**Results for crystals of space group P2/m: formation energy and mean nearest-neighbour distance**

Calculations with PBEsol, carried out in the unnamed code, provide the formation energy and mean nearest-neighbour distance of the 11 crystals of space group P2/m listed below. The mean atomic mass is not a calculated result. It follows directly from the chemical formula.

```
crystal,formation energy (eV/atom),mean atomic mass (u),mean nearest-neighbour distance (Å)
Zr3TiO8,-3.3381,37.5,2.033
SrEuMg4Sb4,-0.7560,82.4,2.940
GaIn2Ag9,-0.0455,105.8,2.840
AlCuSO,-1.1989,34.6,2.024
Zr5HfN6,-1.9278,59.9,2.258
CoCu,0.1398,61.2,2.425
LiAl10CuO16,-2.8446,21.3,1.836
Pt8Si3Ge,-0.6621,143.1,2.457
TiCoTe4,-0.3852,102.9,2.597
NbMoAs4,-0.4445,81.4,2.566
ReW3,0.0573,184.4,2.707
```

As a rule, though not without exceptions, the crystals with the higher mean atomic mass are also those with the higher formation energy. The tendency is not followed by Pt8Si3Ge and CoCu. Here Pt8Si3Ge has the higher mean atomic mass, 143.1 u compared with 61.2 u, while its formation energy of -0.6621 eV/atom is lower than the value of 0.1398 eV/atom for CoCu.

A mean formation energy of -2.4605 eV/atom is obtained for the 3 crystals that contain oxygen, against -0.5030 eV/atom for all others. At 0.1398 eV/atom, the formation energy of CoCu is the highest in this set. That of Zr3TiO8, at -3.3381 eV/atom, is the lowest. The calculations say nothing about whether these crystals can be made, and some of them have so far existed only on paper.